Calculated density and minimum optical phonon frequency of crystals of three elements

The following table reports calculated density and minimum optical phonon frequency for 13 crystals of three elements, obtained with MACE-MPA-0+D3(BJ) in MACE 0.3.16.

| crystal | structure | density (g/cm³) | min. optical phonon at Γ (cm⁻¹) |
|---|---|---|---|
| La3ReO8 | Cmcm | 7.180 | -82 |
| BiSb3Te6 | Pm | 6.914 | 46 |
| Hf2CO6 | C2 | 6.565 | 68 |
| Cd3Te3O10 | P2_1 | 6.169 | 43 |
| LaSbO4 | Pbcn | 5.961 | 41 |
| YNbO4 | P2/c | 5.456 | 135 |
| NbI2O | C2 | 5.452 | 47 |
| MgSn3O4 | Amm2 | 5.261 | 55 |
| Ba2SeS | P4/mmm | 4.653 | 58 |
| AlInS3 | R32 | 4.074 | 83 |
| ScAl3O6 | R3 | 3.981 | 231 |
| Ti3VO8 | Cm | 3.710 | 103 |
| Ti2CO6 | C2 | 2.815 | 76 |

A higher density is, for most of the crystals, accompanied by a lower minimum optical phonon frequency. For Hf2CO6 and NbI2O the trend is reversed: Hf2CO6 has the higher density of the two (6.565 g/cm³ against 5.452 g/cm³), while its minimum optical phonon frequency is higher (68 cm⁻¹ against 47 cm⁻¹).

Where the table lists a negative phonon frequency, the mode in question is imaginary, and the structure therefore cannot be stable in the form considered.